Crystals that contain barium: band gaps

The table lists the band gaps of 11 crystals that contain barium, calculated with r2SCAN+rVV10 in VASP. The calculations used structures relaxed at the PBEsol level. The mean atomic masses listed are formula-based values, not calculation results.

| crystal | structure | band gap (eV) | mean atomic mass (u) |
|---|---|---|---|
| BaAl2SnO6 | P4/mmm | 0.00 | 40.6 |
| BaZrO3 | Imma | 3.82 | 55.3 |
| Ba2NbAsO6 | P4/mmm | 0.00 | 53.8 |
| BaHf2SnO6 | Pmm2 | 3.57 | 70.9 |
| BaHfS3 | P3m1 | 1.74 | 82.4 |
| BaSrW2O6 | Fm-3m | 0.00 | 68.9 |
| Ba2CaTi4PbO12 | I4/mmm | 2.22 | 45.3 |
| Ba2LaAu3O6 | P4/mmm | 0.00 | 91.7 |
| BaTi2PbO6 | Fm-3m | 2.23 | 53.6 |
| BaLaPd4As4 | C2/m | 0.00 | 100.2 |
| Ba2ZrSnO6 | P4/mmm | 4.01 | 58.1 |

No correlation between band gap and mean atomic mass can be identified from these values.

Calculations of this type do not determine synthesisability. Several of the crystals considered may exist only on paper.